I calculated the mean nearest-neighbour distance, shear modulus, bulk modulus and formation energy of 11 crystals of space group P2_1/c that contain oxygen with MACE-MPA-0+D3(BJ) in MACE, and the table below lists the results.

```
crystal    mean nearest-neighbour distance (Å)  shear modulus (GPa)  bulk modulus (GPa)  formation energy (eV/atom)
NaTeHO4                                 1.6340                11.44                  16                     -1.3034
BaCaO4                                  1.8122                29.79                  89                     -2.1335
CaMgO4                                  1.7329                40.91                 115                     -2.0566
Y2ZrHgO6                                2.1192                41.71                  72                     -2.9600
La2ScInO6                               2.1740                69.92                 157                     -3.2826
Y2ZrZnO6                                2.1080                74.11                 164                     -3.2491
Y2MgZrO6                                2.1086                85.30                 165                     -3.5384
TeSeO6                                  1.8481                86.91                 121                     -0.6906
HfO2                                    2.0729                89.67                 194                     -3.8022
ZrGeO4                                  1.9366                97.19                 191                     -2.6382
HfGeO4                                  1.9292               101.03                 194                     -2.7584
```

The formation energy and the mean nearest-neighbour distance tend to move in opposite directions in this table, although a few rows break the pattern. I note Y2ZrHgO6 as an exception. Against HfO2, it has the higher formation energy (-2.9600 eV/atom against -3.8022 eV/atom), while its mean nearest-neighbour distance is larger (2.1192 Å against 2.0729 Å). The mean nearest-neighbour distance runs from 1.6340 Å for NaTeHO4 up to 2.1740 Å for La2ScInO6.